Calculated elastic constant C13, Poisson's ratio and elastic constant C11 of crystals that contain yttrium

For 15 crystals that contain yttrium, the elastic constant C13, Poisson's ratio and elastic constant C11 listed here were calculated with MACE-MPA-0, using MACE.

| crystal | structure | C13 (GPa) | Poisson's ratio | C11 (GPa) |
|---|---|---|---|---|
| YTiAl2O6 | P4/mmm | 117.8 | 0.281 | 389.8 |
| Y2Se2S | P-6m2 | −1.5 | 0.353 | 88.5 |
| KYSn2O6 | P4/mmm | 91.5 | 0.259 | 279.8 |
| YAl2BiO6 | P-3m1 | 139.0 | 0.325 | 207.8 |
| YAlN2 | P4/mmm | 101.7 | 0.229 | 343.3 |
| LuYO3 | R3c | 89.3 | 0.293 | 266.3 |
| YSc2Al2Sb5 | R3m | 43.8 | 0.281 | 85.7 |
| Y2GaInO6 | P-6m2 | 127.2 | 0.322 | 221.7 |
| LaYTi2O6 | P-3m1 | 127.6 | 0.359 | 180.3 |
| Y3Zn2Au | P4/mmm | 47.1 | 0.282 | 99.2 |
| Y4P2S3 | P-6m2 | 37.1 | 0.339 | 115.5 |
| LiY3Se2S3 | P-62m | 24.2 | 0.438 | 53.1 |
| LuY2N3 | P-3m1 | 74.0 | 0.192 | 324.3 |
| Y2AlInN4 | P-4m2 | 83.8 | 0.316 | 226.8 |
| GdYO2 | R3m | 50.1 | 0.339 | 135.4 |

At the top of the range in Poisson's ratio stands LiY3Se2S3 with 0.438, while LuY2N3, with 0.192, sits at the bottom. A higher Poisson's ratio is, for the most part, accompanied by a lower elastic constant C11. An exception appears with YAl2BiO6 and YSc2Al2Sb5. Although YAl2BiO6 has the higher Poisson's ratio (0.325 against 0.281), its elastic constant C11 of 207.8 GPa is higher than the 85.7 GPa of YSc2Al2Sb5. In the comparison of Y2GaInO6 with Y3Zn2Au, the tendency is also broken. Here Y2GaInO6 shows the higher Poisson's ratio, 0.322 as opposed to 0.282, but an elastic constant C11 of 221.7 GPa that is higher than the 99.2 GPa of Y3Zn2Au. Averaged over the 3 crystals that contain sulfur, the Poisson's ratio comes to 0.377, while the others average 0.290.